Table of mean nearest-neighbour distance, surface energy and work function: films that contain lithium

Calculated with PBE in VASP 6.6.1: mean nearest-neighbour distance, surface energy and work function of 18 films that contain lithium.

| crystal | crystal structure | film | mean nearest-neighbour distance (Å) | surface energy (J/m²) | work function (eV) |
|---|---|---|---|---|---|
| LiC6(10-10) | P6/mmm | 3.7 Å | 1.47 | 3.48 | 6.194 |
| LiNiIO6(11-20) | P312 | 5.0 Å | 1.83 | 1.19 | 6.914 |
| LiCuO(100) | I4/mmm | 8.5 Å | 1.87 | 2.23 | 5.332 |
| LiCoO2(11-20) | R-3m | 7.1 Å | 1.92 | 2.10 | 4.382 |
| LiNiO2(001) | I4_1/amd | 8.3 Å | 1.93 | 1.17 | 4.897 |
| LiNiP(100) | P4/nmm | 5.6 Å | 2.32 | 0.88 | 4.250 |
| LiCu3(100) | I4/mmm | 3.6 Å | 2.45 | 1.03 | 3.616 |
| Li2Zn(11-20) | R3m | 10.0 Å | 2.63 | 0.41 | 2.823 |
| LiPd2Sb(110) | Heusler | 11.3 Å | 2.69 | 0.70 | 4.212 |
| LiPd3(111) | Cu3Au type | 9.0 Å | 2.72 | 1.14 | 4.671 |
| LiAg(110) | CsCl type | 13.4 Å | 2.72 | 0.61 | 3.473 |
| LiMg2Ag(110) | Heusler | 7.1 Å | 2.85 | 0.79 | 3.756 |
| Li3Mg2(110) | C2/m | 9.1 Å | 2.92 | 0.66 | 3.243 |
| Li2LuMg(110) | Heusler | 7.5 Å | 2.95 | 0.75 | 3.295 |
| LiMg2(10-10) | R32 | 4.7 Å | 2.95 | 0.64 | 3.287 |
| Li2MgCd(110) | Heusler | 4.7 Å | 2.95 | 0.59 | 3.159 |
| CaLiMg2(110) | P4/mmm | 7.7 Å | 3.04 | 0.58 | 3.076 |
| LiPb(110) | CsCl type | 7.4 Å | 3.08 | 0.45 | 3.859 |

LiNiIO6(11-20) has the largest work function in the table, 6.914 eV. Li2Zn(11-20) has the smallest, 2.823 eV. Sorting by surface energy brings out a trend. A higher surface energy generally means a larger work function. Li3Mg2(110) and LiPb(110) go against this. Li3Mg2(110) has the higher surface energy (0.66 J/m² against 0.45 J/m²), yet its work function is smaller: 3.243 eV against 3.859 eV. The same break shows for LiCu3(100) against LiPd2Sb(110). With the higher surface energy, 1.03 J/m² against 0.70 J/m², LiCu3(100) still has a work function that is smaller, 3.616 eV against 4.212 eV. LiNiIO6(11-20) and LiNiO2(001) have nearly the same surface energy, 1.19 J/m² and 1.17 J/m². Their work function differs clearly: 6.914 eV against 4.897 eV. Split the table into the 4 crystals that contain oxygen and the rest. The mean work function is 5.381 eV in the first group and 3.780 eV in the second.